Calculated transverse speed of sound, longitudinal speed of sound, density and Young's modulus of crystals of 5 elements

This table collects 11 crystals of 5 elements together with their transverse speed of sound, longitudinal speed of sound, density and Young's modulus. The values come from calculations with PBE, run in Quantum ESPRESSO.

| crystal | structure | transverse speed of sound (km/s) | longitudinal speed of sound (km/s) | density (g/cm³) | Young's modulus (GPa) |
|---|---|---|---|---|---|
| ZrHfTiGeO8 | Pmmm | 4.1 | 7.4 | 6.2 | 265 |
| BaSrZrTiO6 | F-43m | 4.0 | 7.1 | 5.6 | 229 |
| LaScAlBiO6 | R3 | 2.8 | 5.5 | 6.4 | 136 |
| BaSrLiReO6 | F-43m | 2.6 | 4.8 | 6.5 | 117 |
| Al2Ga2Sb2AsP | Pm | 2.8 | 4.8 | 4.3 | 83 |
| NaLiMgC2O6 | R3 | 3.5 | 6.0 | 2.4 | 74 |
| CsRbNa4B2O6 | Pmm2 | 2.4 | 4.6 | 3.4 | 52 |
| MgZnCd2Se2S2 | Fmm2 | 2.1 | 4.2 | 4.4 | 50 |
| CaCdH2Cl2O2 | P3m1 | 1.9 | 3.8 | 3.3 | 33 |
| CsKGaAgF6 | F-43m | 1.4 | 3.5 | 4.5 | 25 |
| NaLi2C3N3O3 | Cm | 1.9 | 3.9 | 1.8 | 17 |

The transverse speed of sound runs from 1.4 km/s for CsKGaAgF6 up to 4.1 km/s for ZrHfTiGeO8. As a general tendency, the transverse speed of sound is higher where the longitudinal speed of sound is higher. Averaged over the 8 crystals that contain oxygen, the transverse speed of sound is 2.9 km/s. Over all the others, it is 2.1 km/s.